Entries: 19 crystals of space group Pmn2_1. Columns: formation energies, as calculated with PBEsol in GPAW. The atomic mass column is taken from the formula and was not calculated.

```
crystal	formation energy (eV/atom)	mean atomic mass (u)
FeBiCl	-0.099	100.09
NiPdSi2	-0.552	55.32
K2Na2PCl	-0.792	31.77
AlBN2	-1.100	16.45
Ga6CoIr	-0.343	83.69
MoGeO5	-1.642	35.51
GaAu2Sb	-0.116	146.36
FeAsCl	-0.356	55.41
FeBiI	0.079	130.58
MgHg2S3	-0.618	86.94
HfMoS5	-0.612	62.11
CoPtSi2	-0.664	77.55
GePb2C	0.937	124.76
InCuAu2Sn4	-0.084	130.89
NiAuGe2	-0.096	100.23
Cu2PdSn	-0.236	88.06
Ti2SiGe	-0.748	49.11
SiGe2C	0.221	46.34
ZnCu2PbS4	-0.383	65.99
```

The formation energy is highest for GePb2C and lowest for MoGeO5, at 0.937 eV/atom and -1.642 eV/atom. In most cases a higher formation energy comes with a higher mean atomic mass. The comparison between SiGe2C and MgHg2S3 breaks the pattern. The formation energy is 0.221 eV/atom for SiGe2C and -0.618 eV/atom for MgHg2S3, but the mean atomic mass of SiGe2C, 46.34 u, is lower than the 86.94 u found for MgHg2S3.